**Computed effective hole mass and effective electron mass of crystals that contain germanium**

The table below lists the effective hole mass and effective electron mass of 9 crystals that contain germanium, calculated with LDA in VASP 6.6.1. Before these calculations, the structures had been relaxed with rev-vdW-DF2. The mean atomic mass column does not come from the calculations but from the chemical formula.

```
crystal      structure  hole mass (mₑ)  mean atomic mass (u)  electron mass (mₑ)
ScGe2SbS5         P3m1           0.513                  52.5                0.74
Sc2Ge2Te5        P-3m1           0.798                  97.0                0.50
Ge2SeS          Pmn2_1           0.298                  64.1                0.28
Ge2SbSe2I3        Cmcm           1.483                 100.7                0.28
GeS               Pnma           0.424                  52.3                0.26
Ge4Te2SeS       P2_1/m           0.141                  82.1                0.17
Ge2Bi3SbTe8         Pm           0.076                 136.8                0.12
GeBiSbTe4       P2_1/m           0.064                 130.5                0.11
GeSnBi4Te8        C2/m           0.083                 146.3                0.11
```

For the 3 crystals that contain bismuth, the average effective electron mass is 0.11 mₑ. For all the others it is 0.37 mₑ. On the whole, the effective hole mass tends to be larger where the effective electron mass is larger. This does not hold for ScGe2SbS5 and Ge2SbSe2I3. Although ScGe2SbS5 has a larger effective electron mass, 0.74 mₑ against 0.28 mₑ, its effective hole mass of 0.513 mₑ is smaller than the 1.483 mₑ of Ge2SbSe2I3.